We look at 12 films that contain boron in this table. The columns hold the ionisation energy, band gap and electron affinity. Every value was calculated with Quantum ESPRESSO using PBEsol. All structures had already been relaxed with PBE. The calculations here used those structures.

```
crystal	crystal structure	film	ionisation energy (eV)	band gap (eV)	electron affinity (eV)
BP(110)	–	10 Å, P at the surface	5.6	0.421	5.2
AlB2AsP2(11-20)	P3m1	7.0 Å	5.4	0.712	4.7
AlBAs2(11-20)	–	9 Å, As at the surface	5.0	0.391	4.6
Al5B5Sb2As8(11-20)	–	9 Å, Sb at the surface	4.8	0.383	4.4
Al2BAs3(11-20)	P3m1	7.7 Å	5.2	0.809	4.4
B2SbP(11-20)	P3m1	6.9 Å	4.9	0.488	4.4
B2AsN(010)	Cm	8.4 Å	5.1	0.811	4.3
BN(110)	zinc blende	7.7 Å	6.6	2.356	4.3
B2PN(11-20)	R3m	5.8 Å	5.4	1.123	4.3
BSb(110)	zinc blende	3.7 Å	4.9	0.723	4.2
AlBN2(11-20)	R3m	5.7 Å	5.3	2.406	2.9
ScB2N3(110)	C2/m	7.6 Å	5.0	2.143	2.9
```

In this set, AlBN2(11-20) has the largest band gap: 2.406 eV. Al5B5Sb2As8(11-20) lies at the other end, with 0.383 eV. A rough rule holds in this set. A larger electron affinity tends to come with a smaller band gap. Treat it as a tendency only. The trend does not hold for every pair. Compare AlB2AsP2(11-20) with Al5B5Sb2As8(11-20). The electron affinity of AlB2AsP2(11-20) is 4.7 eV, that of Al5B5Sb2As8(11-20) is 4.4 eV. But the band gap of AlB2AsP2(11-20) is larger, at 0.712 eV against 0.383 eV. A further case is B2AsN(010) versus BSb(110). B2AsN(010) has the larger electron affinity, 4.3 eV compared with 4.2 eV. Even so, its band gap is larger. It comes to 0.811 eV, while BSb(110) has 0.723 eV. Split the table in two. The 5 crystals that contain nitrogen have a mean band gap of 1.768 eV. The others have a mean of 0.561 eV.